## Crystals that contain gallium: effective hole mass and density

VASP calculations with PBEsol supplied the effective hole mass and density of the 9 crystals that contain gallium tabulated below.

| crystal | structure | hole mass (mₑ) | density (g/cm³) |
|---|---|---|---|
| Ga4InAs4P | I-4 | 0.078 | 5.2 |
| Al5GaSbAs5 | Pm | 0.222 | 4.1 |
| AlGa3P4 | I-42m | 0.242 | 3.7 |
| Al2GaIn3N6 | P31m | 0.336 | 5.8 |
| Ga2InBN4 | Cm | 0.427 | 6.2 |
| Sc6AlGaN8 | C2 | 0.450 | 4.7 |
| Y2Sc2GaIn2N7 | Imm2 | 0.473 | 6.4 |
| Sr3Ga2O6 | I4/mmm | 1.074 | 5.6 |
| GaTlBi2O6 | P-6m2 | 1.432 | 8.8 |

Crystals with a larger effective hole mass tend to have a higher density as well. Against the trend, AlGa3P4 combines a larger effective hole mass than Ga4InAs4P (0.242 mₑ versus 0.078 mₑ) with a lower density (3.7 g/cm³ versus 5.2 g/cm³). Split by whether they contain aluminium, the crystals give mean densities of 4.6 g/cm³ for the 4 that do and 6.4 g/cm³ for the others.